## Results for crystals of space group I-4m2: mean nearest-neighbour distance, density and minimum optical phonon frequency

Calculated values of mean nearest-neighbour distance, density and minimum optical phonon frequency are reported here for 8 crystals of space group I-4m2. All calculations used Stillinger-Weber as implemented in LAMMPS.

\begin{tabular}{lrrr}
\hline
crystal & mean nearest-neighbour distance (Å) & density (g/cm³) & min. optical phonon at Γ (cm⁻¹) \\
\hline
ZnCd2SeS2 & 2.464 & 5.027 & 86.8 \\
Cd2HgSe3 & 2.623 & 6.585 & 66.0 \\
Zn2CdTe3 & 2.676 & 5.746 & 60.8 \\
Cd5Te2S3 & 2.619 & 5.376 & 51.1 \\
Hg3Te2Se & 2.723 & 8.152 & 45.5 \\
Cd5Te4Se & 2.757 & 5.854 & 41.7 \\
Hg5Se4S & 2.607 & 8.155 & 36.0 \\
ZnHg6S7 & 2.498 & 7.295 & 25.8 \\
\hline
\end{tabular}

Mean nearest-neighbour distance and density show no consistent connection in these data. Cd5Te4Se has the largest mean nearest-neighbour distance, at 2.757 Å. ZnCd2SeS2 has the smallest, at 2.464 Å.